Table of distance to the site's neighbours and change in volume per atom for point defects in crystals that contain oxygen

The following 10 point defects in crystals that contain oxygen were calculated with optB88-vdW, using SIESTA 5.4.2. For each crystal the table shows the distance to the site's neighbours and change in volume per atom.

| crystal | crystal structure | defect | mean distance to neighbours (Å) | change in volume (%) |
|---|---|---|---|---|
| SiO2 | C2/c | Ge-doped, cell of 24 atoms | 1.763 | 1.9 |
| CaCu2O2 | I4_1/amd | 12.5% Co | 1.814 | 3.4 |
| CdO | zinc blende | Al-doped, cell of 32 atoms | 1.836 | -2.9 |
| SnPbO2 | Imma | 12.5% Al | 1.862 | -3.1 |
| CaTa2PbO6 | I-42m | 8.33% N | 2.000 | -0.3 |
| TlSbO2 | P4mm | 12.5% Zn, −2.25% biaxial strain in the (001) plane | 2.066 | -2.0 |
| PtRhO4 | Cmmm | In-doped, cell of 24 atoms | 2.109 | 2.9 |
| Mg7ZnO8 | P2/m | 7.14% Li | 2.168 | -0.6 |
| NaBiO3 | R-3 | Mg-doped, cell of 30 atoms | 2.199 | -2.3 |
| HfO2 | P2_1/c | 6.25% N | 2.239 | 0.7 |

For this set of crystals, the distance to the site's neighbours does not follow the change in volume per atom in any obvious way. The change in volume per atom is largest for CaCu2O2 with 12.5% Co (3.4 %) and smallest for SnPbO2 with 12.5% Al (-3.1 %).